Here are the density and mean nearest-neighbour distance I calculated for 11 crystals of space group C2/m that contain nitrogen, using PBEsol as implemented in VASP. Unlike the other columns, the mean atomic mass was not calculated but simply taken from the formula.

| crystal | density (g/cm³) | mean atomic mass (u) | mean nearest-neighbour distance (Å) |
|---|---|---|---|
| YSc2In2N5 | 6.4 | 47.8 | 2.259 |
| HfTi2Nb3N6 | 8.6 | 53.1 | 2.131 |
| Hf5TiC2N4 | 12.5 | 85.0 | 2.225 |
| Sc5AlN6 | 4.3 | 28.0 | 2.176 |
| TaNO | 8.7 | 70.3 | 1.947 |
| ZrW5N6 | 14.1 | 91.2 | 2.085 |
| InAlN2 | 6.7 | 42.5 | 2.129 |
| Zr3CN2 | 7.2 | 52.3 | 2.283 |
| La4B2N5 | 6.7 | 58.8 | 1.939 |
| LaSc4AlN6 | 5.0 | 35.8 | 2.148 |
| Hf3Nb3C2N4 | 11.1 | 74.5 | 2.213 |

The largest mean nearest-neighbour distance belongs to Zr3CN2 and the smallest mean nearest-neighbour distance belongs to La4B2N5, with values of 2.283 Å and 1.939 Å. Sorting the table by mean atomic mass does not bring the mean nearest-neighbour distance into any recognisable order.